### A survey of crystals that contain oxygen by calculated density, density of states near the Fermi level, net spin moment per atom and mean nearest-neighbour distance

For 10 crystals that contain oxygen, the density, density of states near the Fermi level, net spin moment per atom and mean nearest-neighbour distance listed here were calculated with LDA, using VASP.

\begin{tabular}{lrrrr}
\hline
crystal & density (g/cm³) & DOS within 0.2 eV of the Fermi level (states/eV per atom) & net moment per atom (μB) & mean nearest-neighbour distance (Å) \\
\hline
CeZnSbO (P4/nmm) & 7.5 & 1.56 & 0.24 & 2.507 \\
CaVPbO4 (I4mm) & 7.0 & 0.30 & 0.12 & 2.037 \\
NiO (zinc blende) & 6.1 & 1.10 & 0.62 & 1.876 \\
Fe2SiO4 (I-42m) & 4.3 & 0.73 & 1.13 & 1.732 \\
BaVCdO4 (I4mm) & 6.7 & 0.44 & 0.11 & 2.054 \\
Li2CuO2 (Immm) & 3.9 & 0.20 & 0.18 & 1.906 \\
CuSnO3 (R-3) & 7.0 & 0.54 & 0.20 & 2.018 \\
Co2SiO4 (I-42m) & 4.3 & 0.62 & 0.86 & 1.715 \\
La2RuBiO6 (Fm-3m) & 8.1 & 0.46 & 0.06 & 2.159 \\
PrClO (P4/nmm) & 6.2 & 3.37 & 0.67 & 2.535 \\
\hline
\end{tabular}

With 1.13 μB, Fe2SiO4 has the largest net spin moment per atom in the table, and La2RuBiO6 has the smallest, at 0.06 μB. Crystals with a higher density of states near the Fermi level mostly have a larger net spin moment per atom as well. An exception appears with CeZnSbO and Co2SiO4. Although CeZnSbO has the higher density of states near the Fermi level (1.56 states/eV per atom against 0.62 states/eV per atom), its net spin moment per atom of 0.24 μB is smaller than the 0.86 μB of Co2SiO4. A further exception is found for La2RuBiO6 and Li2CuO2. La2RuBiO6 has the higher density of states near the Fermi level (0.46 states/eV per atom against 0.20 states/eV per atom), yet its net spin moment per atom of 0.06 μB is smaller than the 0.18 μB of Li2CuO2.